We calculated the band gaps of 8 crystals of space group P2_1/m with LDA, using GPAW 26.7.0. The results are summarized in the table. These calculations start from structures that had already been relaxed with PBEsol. The mean atomic mass in the table follows from the chemical formula alone.

\begin{tabular}{lrr}
\hline
crystal & mean atomic mass (u) & band gap (eV) \\
\hline
Sc2InN3 & 41.1 & 1.144 \\
KBrO3 & 33.4 & 4.165 \\
KClO3 & 24.5 & 5.308 \\
KIO3 & 42.8 & 2.917 \\
Ga2InN3 & 49.4 & 0.000 \\
CoNiB2 & 34.8 & 0.000 \\
ZrHfIn2 & 124.8 & 0.000 \\
MnMoS3 & 49.4 & 0.000 \\
\hline
\end{tabular}

The band gap drops steadily as one element is replaced by the next heavier member of its group (KClO3 5.308 eV, KBrO3 4.165 eV, KIO3 2.917 eV). Crystals with a larger band gap tend to have a lower mean atomic mass. For KIO3 and CoNiB2, the relation is reversed. The band gap of KIO3 is larger (2.917 eV against 0.000 eV), but its mean atomic mass is higher (42.8 u against 34.8 u). Taking only the 3 crystals that contain potassium, the band gap averages 4.130 eV. The remaining crystals average 0.229 eV.